# The change in volume per atom and density of states near the Fermi level of point defects in crystals that contain carbon

This table gives 12 point defects in crystals that contain carbon and their change in volume per atom and density of states near the Fermi level. All values come from PBEsol calculations run in VASP 6.6.1.

```
crystal    crystal structure                                                              defect  change in volume (%)  DOS within 0.4 eV of the Fermi level (states/eV per atom)
Zr4HfCN4                 R3m                                                             8.33% P                 3.282                                                      0.299
TiVCN                    R3m                                                            14.3% Sn                 2.619                                                      0.432
HfC                   I4/mmm  S-doped, +0.5% biaxial strain in the (001) plane, cell of 32 atoms                 1.063                                                      0.173
Hf6C5N                  C2/m                                                            16.7% Zr                 0.721                                                      0.152
HfTiCN                 I-4m2                                          Mo-doped, cell of 32 atoms                 0.050                                                      0.279
TiMo3C2N2              P-3m1                                                             12.5% O                −0.293                                                      0.368
CdCO              I2_12_12_1                                           B-doped, cell of 24 atoms                −0.299                                                      0.174
Nb2C               CdI2 type                                                               25% N                −0.653                                                      0.456
TaNbC                   P3m1                                           V-doped, cell of 27 atoms                −1.128                                                      0.399
ZrTiInC                P-6m2                                                               25% V                −1.389                                                      0.419
ZrTiCN                  P4mm                                                             12.5% V                −2.323                                                      0.291
Si3Ge2C                 Imm2                                                               25% P                −2.459                                                      0.153
```

The density of states near the Fermi level does not follow the change in volume per atom in any clear way here.